**Results for films that contain tin: electron affinity and band gap**

Below are calculated values of the electron affinity and band gap for 11 films that contain tin. The method is LDA, and the program is VASP 6.6.1.

| crystal | crystal structure | film | electron affinity (eV) | band gap (eV) |
|---|---|---|---|---|
| GeSnTe2(010) | Cm | 8.5 Å | 4.26 | 0.4 |
| SiGe2Sn(11-20) | P3m1 | 4.1 Å, H-capped | 3.11 | 2.5 |
| Ge3Sn(11-20) | R3m | 8.3 Å, H-capped | 3.89 | 0.7 |
| SnC(11-20) | wurtzite | 3.5 Å, H-capped | 2.00 | 3.6 |
| GeSn(11-20) | R-3m | 4.3 Å, H-capped | 3.63 | 1.4 |
| MgSnTeS(11-20) | R3m | 18.3 Å | 3.98 | 0.4 |
| SnPb4Se5(100) | I4/mmm | 8.5 Å | 3.99 | 0.7 |
| SiSn(0001) | R-3m | 13.7 Å, H-capped | 4.13 | 0.5 |
| SnS2(110) | I-42d | 7.6 Å | 5.11 | 1.3 |
| MgSnN2(11-20) | R3m | 8.4 Å | 5.07 | 0.2 |
| GeSnS2(010) | Cm | 7.7 Å | 4.09 | 0.7 |

The electron affinity and the band gap tend to move in opposite directions. Where the electron affinity is larger, the band gap is mostly smaller. The tendency fails for SnS2(110) and MgSnTeS(11-20). Of the two, SnS2(110) has the larger electron affinity, with 5.11 eV against 3.98 eV. But the band gap of SnS2(110) is larger: 1.3 eV against 0.4 eV. The electron affinity of SnS2(110) is 5.11 eV, the largest in the table. The electron affinity of SnC(11-20) is 2.00 eV, the smallest.